### On the bulk modulus, Debye temperature and static permittivity of crystals that contain titanium

Each of the 10 crystals that contain titanium in the table has been treated with PBEsol in VASP 6.6.1, and the bulk modulus, Debye temperature and static permittivity given there are the results of these calculations.

```
crystal,bulk modulus (GPa),elastic Debye temperature (K),static relative permittivity
Li4ZrTiO6 (C2),122,700,38
TiGe2SnO8 (Cmmm),219,669,23
TiSiN2O (Cc),108,546,9
TiNiGe (half-Heusler),160,494,28
TiGe3N4O2 (P1),76,465,8
Li2TiWO6 (R3),94,437,22
TiSiO4 (Pmc2_1),15,404,5
TiSi2GeO8 (C2),9,376,5
TiRhAs (half-Heusler),173,370,26
TiSiGeSnO8 (P1),11,245,6
```

The 4 crystals that contain silicon have a mean static permittivity of 6, compared with 24 for the rest. Crystals with a higher bulk modulus tend to have a higher static permittivity as well. A comparison of TiGe2SnO8 with Li4ZrTiO6 runs the other way. With 219 GPa against 122 GPa, the bulk modulus of TiGe2SnO8 is higher, while its static permittivity, 23 against 38, is lower.